This section reports the refractive index and band gap of 12 crystals of three elements. The values were computed at the LDA level using VASP. The crystal structures had been relaxed with PBE before these calculations. Mean atomic masses are taken from the formula of each crystal. With LDA, calculated band gaps are usually smaller than the measured values.

```
crystal	structure	mean atomic mass (u)	long-wavelength refractive index	band gap (eV)
NaLi3F4	Pm-3m	15.0	1.420	7.341
YSc2F9	P-3m1	29.2	1.468	6.291
Na3LiF4	Pm-3m	19.0	1.387	6.107
Ba3CaF8	Pm-3m	50.3	1.537	5.688
CaClF	P4/nmm	31.5	1.764	5.435
MgSiO3	R3c	20.1	1.842	4.902
Rb2HfCl6	Fm-3m	62.5	1.678	3.938
K2HfCl6	Fm-3m	52.2	1.697	3.862
Ba3CaBr8	Pm-3m	90.9	1.846	3.564
ScAlN2	P3m1	25.0	2.438	3.083
ScAlP2	P3m1	33.5	3.033	1.514
Al2AsP	R3m	40.0	3.006	1.305
```

The refractive index ranges from 1.387 for Na3LiF4 to 3.033 for ScAlP2. The table shows a tendency for the refractive index to decrease as the band gap increases. CaClF and Rb2HfCl6 run against this tendency. CaClF has the larger band gap (5.435 eV against 3.938 eV), yet its refractive index is higher (1.764 against 1.678). A mean refractive index of 2.826 is found for the 3 crystals that contain aluminium. The rest of the table gives a mean of 1.627.